### A table of bulk modulus, band gap and mean nearest-neighbour distance for crystals of three elements

Collected here are 12 crystals of three elements together with their bulk modulus, band gap and mean nearest-neighbour distance, as calculated in Quantum ESPRESSO with PBEsol.

| crystal | bulk modulus (GPa) | band gap (eV) | mean nearest-neighbour distance (Å) |
|---|---|---|---|
| NbWMo2 (Cmmm) | 263.75 | 0.0 | 2.711 |
| TaNbNi2 (P4/mmm) | 217.88 | 0.0 | 2.675 |
| NaMoO2 (R-3m) | 168.81 | 0.0 | 2.159 |
| ZrAl2Ru (F-43m) | 158.80 | 0.3 | 2.730 |
| Al2NiCu (P4/mmm) | 156.18 | 0.0 | 2.499 |
| Al2PN (Pmc2_1) | 127.88 | 0.5 | 2.025 |
| Al2GeSe (I-42d) | 60.40 | 1.1 | 2.458 |
| GaIn2As3 (I-4m2) | 59.43 | 0.0 | 2.556 |
| HgCdTe2 (R3m) | 42.01 | 0.0 | 2.819 |
| CsLaS2 (R-3m) | 40.36 | 2.3 | 3.041 |
| ZnPdF6 (R-3) | 37.29 | 1.6 | 1.940 |
| K2PtCl4 (P4/mmm) | 14.68 | 1.8 | 2.554 |

Of the crystals in the table, NbWMo2 has the highest bulk modulus, at 263.75 GPa, while K2PtCl4 has the lowest, at 14.68 GPa. Crystals with a larger band gap tend to have a lower bulk modulus. Not every pair fits, however. Compared with GaIn2As3, ZrAl2Ru has the larger band gap, 0.3 eV against 0.0 eV, and still its bulk modulus of 158.80 GPa is higher than the 59.43 GPa of GaIn2As3.

Compared with measurement, PBEsol usually underestimates band gaps.